Volume per atom, basal-plane product of resistivity and mean free path and basal-plane phonon-limited resistivity at 300 K for crystals of space group P6_3/mmc

The volume per atom, basal-plane product of resistivity and mean free path and basal-plane phonon-limited resistivity at 300 K given here for 10 crystals of space group P6_3/mmc come from r2SCAN calculations in the unnamed code.

| crystal | volume per atom (Å³) | basal-plane product of resistivity and mean free path (×10⁻¹⁶ Ω m²) | basal-plane phonon-limited resistivity at 300 K (μΩ cm) |
|---|---|---|---|
| RuB2 | 8.86 | 34.521 | 92.60 |
| Zr2S | 20.44 | 29.342 | 59.20 |
| Hf2S | 19.38 | 23.807 | 45.39 |
| Ti2In | 18.39 | 17.746 | 133.57 |
| LaZnSi | 22.53 | 15.753 | 46.77 |
| SrPdAs | 23.73 | 11.687 | 23.59 |
| Au | 17.55 | 8.378 | 3.10 |
| Cu | 11.45 | 6.614 | 2.02 |
| Rh | 13.74 | 4.331 | 8.25 |
| Pd | 14.95 | 4.181 | 16.34 |

A higher basal-plane phonon-limited resistivity at 300 K tends to go with a larger basal-plane product of resistivity and mean free path. The tendency fails for Ti2In compared with Zr2S: basal-plane phonon-limited resistivity at 300 K 133.57 μΩ cm against 59.20 μΩ cm, yet basal-plane product of resistivity and mean free path 17.746 ×10⁻¹⁶ Ω m² against 29.342 ×10⁻¹⁶ Ω m², so its basal-plane product of resistivity and mean free path is smaller despite its higher basal-plane phonon-limited resistivity at 300 K. Of these crystals, RuB2 has the largest basal-plane product of resistivity and mean free path, at 34.521 ×10⁻¹⁶ Ω m², and Pd the smallest basal-plane product of resistivity and mean free path, at 4.181 ×10⁻¹⁶ Ω m².